Calculated densities of states near the Fermi level of crystals of space group P6_3/mmc

The values of densities of states near the Fermi level in this table are calculated, not measured. They come from PBE runs in FLEUR for 6 crystals of space group P6_3/mmc. Structures were relaxed beforehand with r2SCAN. The column of mean atomic mass comes from the formula, not from the calculations.

```
crystal  mean atomic mass (u)  DOS within 0.2 eV of the Fermi level (states/eV per atom)
CaPb2                  151.49                                                       0.42
TlSe                   141.68                                                       0.51
Nb2InC                  78.16                                                       0.45
TaMoN2                  76.23                                                       0.27
ReC2                    70.08                                                       0.40
LiZn3                   50.77                                                       0.25
```

Of all entries, TlSe shows the highest density of states near the Fermi level (0.51 states/eV per atom). The lowest density of states near the Fermi level belongs to LiZn3 (0.25 states/eV per atom). The mean atomic mass and the density of states near the Fermi level tend to rise together. Some crystals do not follow this. Compare CaPb2 with TlSe. The mean atomic mass of CaPb2 is higher, at 151.49 u versus 141.68 u. Its density of states near the Fermi level, at 0.42 states/eV per atom versus 0.51 states/eV per atom, is lower all the same.